Results for crystals that contain germanium: mean nearest-neighbour distance, density of states near the Fermi level and formation energy

Calculated mean nearest-neighbour distance, density of states near the Fermi level and formation energy for 15 crystals that contain germanium are tabulated here. Method: PBE, program: GPAW.

```
crystal     structure  mean nearest-neighbour distance (Å)  DOS within 0.2 eV of the Fermi level (states/eV per atom)  formation energy (eV/atom)
W3Si5Ge          Fmm2                                 2.61                                                      0.110                      -0.250
Ge2SnPb           R3m                                 2.71                                                      0.124                       0.135
Si2GeSnC2       I-4m2                                 2.10                                                      0.151                       0.465
TiTaSi2Ge2       F222                                 2.60                                                      0.305                      -0.396
ZrSi3Ge3C         R3m                                 2.14                                                      0.315                       0.189
Zn2AuGe2         Ccc2                                 2.64                                                      0.354                       0.074
Zr4AlGeC2       P-6m2                                 2.47                                                      0.371                      -0.805
LaAl2Ge2        P-3m1                                 2.70                                                      0.375                      -0.470
LaPd2Ge3       P6/mmm                                 2.78                                                      0.417                      -0.586
BaNaZn2Ge2      P-6m2                                 2.81                                                      0.463                      -0.253
Ga3Ge        P6_3/mmc                                 2.98                                                      0.471                       0.086
Co2SiGe          C2/m                                 2.34                                                      0.500                      -0.340
TaPdGe          P-62m                                 2.57                                                      0.821                      -0.329
V6FeGe           Pm-3                                 2.38                                                      0.969                      -0.241
Nb2GeSn          P3m1                                 2.84                                                      0.971                       0.272
```

The density of states near the Fermi level ranges from 0.110 states/eV per atom for W3Si5Ge to 0.971 states/eV per atom for Nb2GeSn. The density of states near the Fermi level and the mean nearest-neighbour distance show no clear relation in this table. Averaged over the 5 crystals that contain silicon, the density of states near the Fermi level is 0.276 states/eV per atom, against 0.534 states/eV per atom for the remaining ones.